### Crystals that contain indium compared by density of states near the Fermi level and density

For 7 crystals that contain indium, the density of states near the Fermi level and density below were calculated with vdW-DF3-opt2 in Quantum ESPRESSO. The mean atomic mass needs no calculation of the crystal. The formula gives it.

| crystal | structure | mean atomic mass (u) | DOS within 0.2 eV of the Fermi level (states/eV per atom) | density (g/cm³) |
|---|---|---|---|---|
| Ti2In | P6_3/mmc | 70.18 | 1.35 | 6.4 |
| Sc3InO | Pm-3m | 53.14 | 0.65 | 5.2 |
| InAuSn | I4/mmm | 143.50 | 0.45 | 10.2 |
| InNiSb | half-Heusler | 98.42 | 0.39 | 8.1 |
| InNi2Cu | P4/mmm | 73.94 | 0.35 | 9.5 |
| InAg3 | Cu3Au type | 109.61 | 0.31 | 9.9 |
| InCuPd2 | P4/mmm | 97.80 | 0.22 | 10.6 |

As a tendency, the density of states near the Fermi level is lower where the density is higher. An exception: InAuSn has a higher density than InNi2Cu (10.2 g/cm³ against 9.5 g/cm³), and still its density of states near the Fermi level of 0.45 states/eV per atom is higher than that of InNi2Cu, 0.35 states/eV per atom. InCuPd2 has the highest density in the table, 10.6 g/cm³. Sc3InO has the lowest density, 5.2 g/cm³.